## Crystals of space group F-43m and their calculated effective electron mass and mean nearest-neighbour distance

For 8 crystals of space group F-43m, the effective electron mass and mean nearest-neighbour distance given in the table were obtained from PBE calculations performed with VASP 6.6.1.

| crystal | electron mass (mₑ) | mean nearest-neighbour distance (Å) |
|---|---|---|
| LaTiAlPbO6 | 1.5 | 2.092 |
| KLaMgWO6 | 1.2 | 2.120 |
| KBH4 | 0.7 | 1.496 |
| SrZrTiPbO6 | 0.7 | 2.166 |
| Zr5SnN8 | 0.5 | 2.142 |
| Li4ZnCdCl8 | 0.4 | 2.445 |
| CsKAgSbCl6 | 0.4 | 2.898 |
| MgIn4CdO8 | 0.2 | 2.159 |

Across the table, the mean nearest-neighbour distance generally runs opposite to the effective electron mass: where the effective electron mass is larger, the mean nearest-neighbour distance is usually smaller. This trend does not hold for every pair, however. Of KLaMgWO6 and KBH4, KLaMgWO6 has the larger effective electron mass (1.2 mₑ against 0.7 mₑ), yet its mean nearest-neighbour distance (2.120 Å) is larger than that of KBH4 (1.496 Å). The mean nearest-neighbour distance is largest for CsKAgSbCl6 (2.898 Å) and smallest for KBH4 (1.496 Å).